Fermi velocity and mean nearest-neighbour distance of crystals of space group P-4m2

Below are 6 crystals of space group P-4m2. We calculated their Fermi velocity and mean nearest-neighbour distance with PBEsol, using Quantum ESPRESSO.

```
crystal	mean Fermi velocity (×10⁵ m/s)	mean nearest-neighbour distance (Å)
SiPb3	6.27	2.782
GaSbAs2	5.49	2.548
Ge2SnC	5.61	2.218
GaBiN2	3.71	2.082
HfMoC2	3.94	2.046
WSiC2	4.00	1.940
```

The mean nearest-neighbour distance spans from 1.940 Å for WSiC2 to 2.782 Å for SiPb3. As a rule, a larger mean nearest-neighbour distance comes with a higher Fermi velocity. There may be exceptions. Compare GaBiN2 (mean nearest-neighbour distance 2.082 Å, Fermi velocity 3.71 ×10⁵ m/s) with WSiC2 (mean nearest-neighbour distance 1.940 Å, Fermi velocity 4.00 ×10⁵ m/s). GaBiN2 has the larger mean nearest-neighbour distance, yet the lower Fermi velocity.